The table lists the electron affinity, ionisation energy and band gap of 17 films that contain gallium. All values were calculated with SCAN in VASP 6.6.1. The structures used here come from an earlier relaxation with PBEsol.

\begin{tabular}{lrrrrr}
\hline
crystal & crystal structure & film & electron affinity (eV) & ionisation energy (eV) & band gap (eV) \\
\hline
GaPO4(100) & I-4 & 4.9 Å & 5.1 & 8.6 & 3.5 \\
GaAlN2(11-20) & P3m1 & 9.4 Å & 3.4 & 6.1 & 2.7 \\
Al2GaInP4(11-20) & P3m1 & 5.9 Å & 4.5 & 5.9 & 1.4 \\
GaIn3N4(010) & Cm & 6.9 Å & 4.7 & 5.6 & 0.9 \\
AlGa3AsP3(11-20) & R3m & 7.8 Å & 4.2 & 5.6 & 1.4 \\
Al2Ga2InP5(100) & Imm2 & 7.8 Å & 4.2 & 5.6 & 1.4 \\
GaInN2(010) & Cm & 5.0 Å & 4.7 & 5.6 & 0.9 \\
AlGaIn2N4(11-20) & R3m & 6.7 Å & 4.4 & 5.6 & 1.1 \\
AlGa2In2As5(010) & Cm & 4.1 Å & 3.7 & 5.5 & 1.8 \\
GaInAs2(11-20) & R3m & 6.2 Å & 4.7 & 5.1 & 0.5 \\
GaSb(110) & zinc blende & 4.3 Å & 3.9 & 4.9 & 1.0 \\
Al2Ga3Sb4As(010) & Cm & 8.6 Å & 4.1 & 4.9 & 0.8 \\
GaAlSb2(11-20) & R3m & 8.7 Å & 4.1 & 4.9 & 0.7 \\
AlGaInSb3(11-20) & P3m1 & 8.9 Å & 4.0 & 4.8 & 0.8 \\
Ga2CuAgO4(11-20) & P-6m2 & 7.5 Å & 4.2 & 4.8 & 0.6 \\
Ga3Sb2As(100) & I-4m2 & 10.6 Å & 4.1 & 4.6 & 0.5 \\
Sc2AlGaN4(110) & P4/mmm & 10.8 Å & 3.2 & 3.9 & 0.7 \\
\hline
\end{tabular}

- The 4 crystals that contain phosphorus have a mean band gap of 1.9 eV. For the others, the mean is 1.0 eV.
- The ionisation energy and the band gap tend to rise together. Where the ionisation energy is higher, the band gap is mostly larger too.
- Compare GaInAs2(11-20) with AlGaInSb3(11-20). The ionisation energy is higher for GaInAs2(11-20) (5.1 eV) than for AlGaInSb3(11-20) (4.8 eV). Still, the band gap of GaInAs2(11-20) is smaller, at 0.5 eV against 0.8 eV.